## Computed density of states near the Fermi level and distance to the site's neighbours for a set of point defects in crystals that contain tin

The table below lists the density of states near the Fermi level and distance to the site's neighbours of 7 point defects in crystals that contain tin, as calculated with PBE in VASP.

```
crystal	crystal structure	defect	DOS within 0.4 eV of the Fermi level (states/eV per atom)	mean distance to neighbours (Å)
Ti2SnC	P6_3/mmc	6.25% Ta	0.52	2.164
CdSnBiP	R3m	In-doped, cell of 28 atoms	0.15	2.517
PtSn4	Ccce	16.7% Pd	0.40	2.835
CuAg2Sn	Pmm2	25% As	0.27	2.897
CuAuSnBi	Pmm2	12.5% Pb	0.39	2.969
AgSnSe2	R-3m	25% Pb	0.33	2.982
KAu4Sn2	I4/mcm	La-doped, cell of 28 atoms	0.37	3.291
```

Looking at the density of states near the Fermi level column, Ti2SnC with 6.25% Ta stands at the top with 0.52 states/eV per atom, whereas In-doped CdSnBiP, at 0.15 states/eV per atom, has the lowest density of states near the Fermi level of the table. The values for density of states near the Fermi level and distance to the site's neighbours appear unrelated in this table.